Change in volume per atom, distance to the site's neighbours and maximum gap near the Fermi level of point defects in crystals that contain boron

This update covers 14 point defects in crystals that contain boron, with the change in volume per atom, distance to the site's neighbours and maximum gap near the Fermi level of each calculated with r2SCAN in GPAW 26.7.0.

```
crystal    crystal structure                      defect  change in volume (%)  mean distance to neighbours (Å)  max. gap near the Fermi level (eV)
B6O                     R-3m                       25% N                   0.5                           1.4710                               1.366
Al2B3N5                   Cm                       20% C                   1.9                           1.5618                               1.796
BN                  wurtzite                     12.5% C                   1.9                           1.5903                               4.582
B3Sb2As                 P3m1                     12.5% C                  −7.0                           1.7318                               0.608
In2B3N5                 Imm2                       20% C                   1.6                           1.7679                               1.209
B6P5N                     Cm                     6.67% S                  −0.1                           1.9915                               1.332
B2PN                   P-4m2  Si-doped, cell of 32 atoms                   4.2                           2.0150                               0.630
BP               zinc blende  Ge-doped, cell of 32 atoms                   0.9                           2.0585                               1.355
B5As2P3                 Imm2  Ge-doped, cell of 30 atoms                   1.0                           2.0747                               1.222
B3SbAs2                 P3m1  Se-doped, cell of 24 atoms                   0.6                           2.1932                               0.526
B3AsP2                  Imm2  Te-doped, cell of 30 atoms                   1.9                           2.2150                               1.208
BAs              zinc blende                    12.5% Te                   3.8                           2.2163                               1.310
Al4BSbAs4                 Cm                    12.5% Zn                  −0.9                           2.4336                               0.458
Al2BP3                  P3m1                    16.7% Se                   0.8                           2.4784                               0.582
```

BN with 12.5% C comes out on top for maximum gap near the Fermi level with 4.582 eV, while Al4BSbAs4 with 12.5% Zn sits at the bottom with 0.458 eV. On the whole, the maximum gap near the Fermi level goes down as the distance to the site's neighbours goes up, although some crystals may not fit the trend. The trend does not hold for BAs with 12.5% Te compared with B3Sb2As with 12.5% C. With 2.2163 Å against 1.7318 Å, BAs with 12.5% Te has the larger distance to the site's neighbours, but its maximum gap near the Fermi level of 1.310 eV is larger than that of B3Sb2As with 12.5% C, which is 0.608 eV. A further exception is Ge-doped BP compared with In2B3N5 with 20% C. Although the distance to the site's neighbours of Ge-doped BP is larger (2.0585 Å versus 1.7679 Å), its maximum gap near the Fermi level is larger (1.355 eV versus 1.209 eV). The distance to the site's neighbours barely separates Al2B3N5 with 20% C from BN with 12.5% C, at 1.5618 Å and 1.5903 Å, while the maximum gap near the Fermi level does, at 1.796 eV and 4.582 eV.